## Change in volume per atom, maximum gap near the Fermi level and distance to the site's neighbours for a set of point defects in crystals that contain selenium

We calculate the change in volume per atom, maximum gap near the Fermi level and distance to the site's neighbours of 11 point defects in crystals that contain selenium. We use PBEsol and run the calculations in VASP. The table below shows the results.

| crystal | crystal structure | defect | change in volume (%) | max. gap near the Fermi level (eV) | mean distance to neighbours (Å) |
|---|---|---|---|---|---|
| Zn8Se3S5 | P3m1 | 12.5% Cu | -1.617 | 0.7 | 2.34 |
| MgZnCd2Se4 | Cm | Al-doped, cell of 32 atoms | -0.351 | 1.1 | 2.42 |
| In2CdSe4 | P-42m | S-doped, cell of 28 atoms | -0.696 | 0.9 | 2.51 |
| MgZn4BeSe6 | P3m1 | Ag-doped, cell of 36 atoms | 0.564 | 1.2 | 2.55 |
| NaInSe2 | R-3m | Si-doped, cell of 28 atoms | -1.825 | 0.8 | 2.57 |
| Bi2SeO2 | I4/mmm | P-doped, cell of 25 atoms | 4.458 | 0.2 | 2.59 |
| Zn4TeSe3 | P3m1 | 8.33% Cl | 1.302 | 0.4 | 2.60 |
| NaPt2Se3 | P6_3mc | Br-doped, cell of 24 atoms | 0.433 | 0.4 | 2.65 |
| ZnCu2SiSe4 | I-4 | Bi-doped, cell of 32 atoms | 3.455 | 0.3 | 2.72 |
| MgSe | wurtzite | Te-doped, cell of 36 atoms | 1.374 | 2.4 | 2.74 |
| Zn3CdTeSe3 | Cm | 8.33% Sb | 1.401 | 0.4 | 2.84 |

- Si-doped NaInSe2 shows the smallest change in volume per atom, -1.825 %. P-doped Bi2SeO2 shows the largest, 4.458 %.
- The table shows a trend. The change in volume per atom is usually larger in crystals whose distance to the site's neighbours is larger.
- An exception is Si-doped NaInSe2 against Al-doped MgZnCd2Se4. Its distance to the site's neighbours is larger (2.57 Å against 2.42 Å), yet its change in volume per atom is smaller (-1.825 % against -0.351 %).
- We see the same break with Te-doped MgSe and P-doped Bi2SeO2. For Te-doped MgSe, the distance to the site's neighbours is 2.74 Å and the change in volume per atom is 1.374 %. For P-doped Bi2SeO2, the distance to the site's neighbours is 2.59 Å and the change in volume per atom is 4.458 %. So Te-doped MgSe has the larger distance to the site's neighbours, yet its change in volume per atom is smaller.
- The distance to the site's neighbours of P-doped Bi2SeO2 is 2.59 Å. The distance to the site's neighbours of Zn4TeSe3 with 8.33% Cl is 2.60 Å, nearly the same. Yet the change in volume per atom is 4.458 % for P-doped Bi2SeO2 and 1.302 % for Zn4TeSe3 with 8.33% Cl.